### Calculated volume per atom and density of crystals of space group C2/m that contain antimony

Below are the calculated volume per atom and density of 10 crystals of space group C2/m that contain antimony. All values were obtained with PBE in VASP 6.6.1.

| crystal | volume per atom (Å³) | density (g/cm³) |
|---|---|---|
| Pd3BiSbSe2 | 22.0 | 8.7 |
| KSb2 | 39.9 | 3.9 |
| CoNiSb6 | 24.2 | 7.3 |
| AlIn2Sb2P | 26.7 | 5.5 |
| Ba4NbSbS8 | 28.3 | 4.3 |
| Y4NbBi2SbS14 | 24.7 | 4.4 |
| Pd3Sb2Se2 | 21.5 | 8.0 |
| Ca4SbPI2 | 32.8 | 3.6 |
| GaAlSb2 | 23.9 | 5.9 |
| In2BSb2P | 24.5 | 5.8 |

The largest volume per atom in the table belongs to KSb2, at 39.9 Å³. The smallest volume per atom belongs to Pd3Sb2Se2, at 21.5 Å³. As a rule, though with exceptions, the crystals with a higher density have a smaller volume per atom. Pd3BiSbSe2 and Pd3Sb2Se2 run against this tendency: Pd3BiSbSe2 has the higher density (8.7 g/cm³ against 8.0 g/cm³), yet its volume per atom is larger (22.0 Å³ against 21.5 Å³). The higher density of Pd3BiSbSe2 compared with Pd3Sb2Se2, despite its larger volume per atom, follows from its heavier atoms: the mean atomic mass is 115 u for Pd3BiSbSe2 and 103 u for Pd3Sb2Se2.